Consider the 13 crystals of space group P-3m1 that contain tellurium in the table below, whose elastic constant C11 and Young's modulus have been obtained from rVV10 calculations run in the unnamed plane-wave code.

```
crystal,C11 (GPa),Young's modulus (GPa)
In2GeBi2Te7,62.0,37
ReTeSe,63.2,32
VCrTe4,69.9,42
Sc4GeTe7,71.7,48
Zr2Te3Se,73.0,47
SbTe,74.3,55
Sc2Ge2Te5,74.9,52
Ge2Sb2Te5,79.4,61
TaWTe4,107.9,60
WMoTe4,117.3,68
MoTeSe,134.6,69
PtTeSe,143.4,72
WTeSe,146.4,75
```

The elastic constant C11 ranges from 62.0 GPa for In2GeBi2Te7 up to 146.4 GPa for WTeSe. The elastic constant C11 and the Young's modulus tend to rise together: where the elastic constant C11 is higher, the Young's modulus is usually higher too. One exception is ReTeSe compared with In2GeBi2Te7. Its elastic constant C11 of 63.2 GPa exceeds the 62.0 GPa of In2GeBi2Te7, while its Young's modulus of 32 GPa is lower than the 37 GPa of In2GeBi2Te7. Among the crystals, 3 contain tungsten. Their mean elastic constant C11 is 123.9 GPa, against 84.6 GPa for the others.